**Crystals that contain chromium: degree of spin polarisation near the Fermi level, volume per atom and net spin moment per atom**

We calculated the degree of spin polarisation near the Fermi level, volume per atom and net spin moment per atom of 12 crystals that contain chromium with PBEsol, using GPAW 26.7.0, and the results are listed below.

| crystal | structure | degree of spin polarisation (%) | volume per atom (Å³) | net moment per atom (μB) |
|---|---|---|---|---|
| Nb2Cr2C3 | I4/mmm | 27.2 | 10.8 | 0.16 |
| TiCrSiN | R3m | 3.9 | 11.4 | 0.17 |
| CaLu2CrO6 | R-3 | 100.0 | 12.4 | 0.20 |
| Ta2CrN3 | P-62m | 61.2 | 10.6 | 0.25 |
| ZrHfCrN3 | I4mm | 5.7 | 10.9 | 0.42 |
| CrFeNi2 | P4mm | 5.6 | 10.7 | 0.62 |
| VCrAs2 | P-3m1 | 2.3 | 15.4 | 0.78 |
| KCrF3 | cubic perovskite | 100.0 | 14.0 | 0.80 |
| CrFeTeSe | P3m1 | 72.2 | 17.0 | 1.00 |
| NbCrSe2 | P-6m2 | 37.5 | 20.3 | 1.05 |
| Zn2CrFe | P4/mmm | 30.3 | 12.8 | 1.27 |
| MnCrTe2 | Pmma | 9.1 | 21.0 | 1.81 |

If you compare pairs of crystals, the one with the larger volume per atom mostly also has the larger net spin moment per atom. An example that breaks the pattern: TiCrSiN (volume per atom 11.4 Å³, net spin moment per atom 0.17 μB) and CrFeNi2 (volume per atom 10.7 Å³, net spin moment per atom 0.62 μB). Although the volume per atom of TiCrSiN is larger, its net spin moment per atom is smaller.

Among these crystals, MnCrTe2 has the largest net spin moment per atom (1.81 μB) and Nb2Cr2C3 the smallest (0.16 μB). The 3 crystals that contain nitrogen have a mean net spin moment per atom of 0.28 μB. For the others the mean is 0.85 μB.